Films that contain sulfur: ionisation energy and surface energy

For 10 films that contain sulfur, the ionisation energy and surface energy were calculated with PBE using GPAW 26.7.0. The results are collected in the following table.

```
crystal           crystal structure    film  ionisation energy (eV)  surface energy (J/m²)
NaBiS2(11-20)                  R-3m   8.1 Å                     4.8                   0.34
Al2CS(11-20)                    R3m   5.2 Å                     4.4                   1.30
In2S3(10-11)                   R-3c   8.2 Å                     6.7                   0.06
Pb3TeSeS(11-20)                P3m1   6.6 Å                     4.6                   0.37
Mn2HgS3(100)                   Imm2   8.1 Å                     4.6                   0.36
SnS(110)                       Pnma   9.5 Å                     5.0                   0.44
LiGaS2(110)                   I-42d   4.0 Å                     6.5                   0.30
SnPb2TeS2(11-20)               P3m1   6.5 Å                     4.4                   0.35
LiMnS2(11-20)                  R-3m   7.0 Å                     4.7                   0.50
Li3PSe2S2(100)              P-42_1m  15.4 Å                     5.9                   0.20
```

The surface energy and the ionisation energy show a broad tendency to run in opposite directions. Crystals with a higher surface energy mostly have a lower ionisation energy. The trend does not hold for all pairs. The surface energy of LiMnS2(11-20) is higher than that of SnPb2TeS2(11-20) (0.50 J/m² against 0.35 J/m²), but its ionisation energy is higher (4.7 eV against 4.4 eV). SnS(110) and Mn2HgS3(100) also depart from the tendency. The surface energy of SnS(110) is higher (0.44 J/m² compared with 0.36 J/m²), but its ionisation energy is higher, at 5.0 eV against 4.6 eV for Mn2HgS3(100). The 3 crystals that contain lithium have a mean ionisation energy of 5.7 eV, compared with 4.9 eV for the remaining ones.